Calculated density, transverse speed of sound and shear modulus of crystals that contain scandium

For 13 crystals that contain scandium, the density, transverse speed of sound and shear modulus were calculated with CP2K 2026.2 at the PBE level. The results are given in the table. The column for the mean atomic mass is given by the formula and does not depend on the calculations.

```
crystal       structure  mean atomic mass (u)  density (g/cm³)  transverse speed of sound (km/s)  shear modulus (GPa)
YScN2            P4/mmm                 40.47              5.1                              5.09               132.40
ScHfN2           P4/mmm                 62.87              9.1                              4.45               181.10
Sc3AlSi           Pm-3m                 37.99              2.6                              3.95                40.05
Sr2ScTaO6          C2/m                 49.71              6.2                              3.54                77.14
LaScB2O6            R-3                 30.15              4.1                              3.45                49.25
ScInCu2O4         P-3m1                 43.86              5.3                              2.74                39.81
LuScF6             P2/m                 41.74              5.2                              2.56                33.98
ScIrSi3            I4mm                 64.29              6.5                              2.46                39.26
ScPtSb     half-Heusler                120.60              9.1                              2.43                53.89
ScZr3        Cu3Au type                 79.66              5.7                              2.40                32.87
ScCd          CsCl type                 78.68              5.9                              2.32                31.62
LaSc2S4Br        P4/mmm                 54.62              3.1                              2.24                15.31
ScIn3        Cu3Au type                 97.35              6.9                              1.75                21.08
```

The extremes of the transverse speed of sound are given by YScN2 with 5.09 km/s at the upper end and by ScIn3 with 1.75 km/s at the lower end. Crystals with a higher shear modulus tend to have a higher transverse speed of sound as well. A departure from this tendency is seen for ScPtSb and ScInCu2O4. Although the shear modulus of ScPtSb (53.89 GPa) is higher than that of ScInCu2O4 (39.81 GPa), its transverse speed of sound is lower, at 2.43 km/s against 2.74 km/s.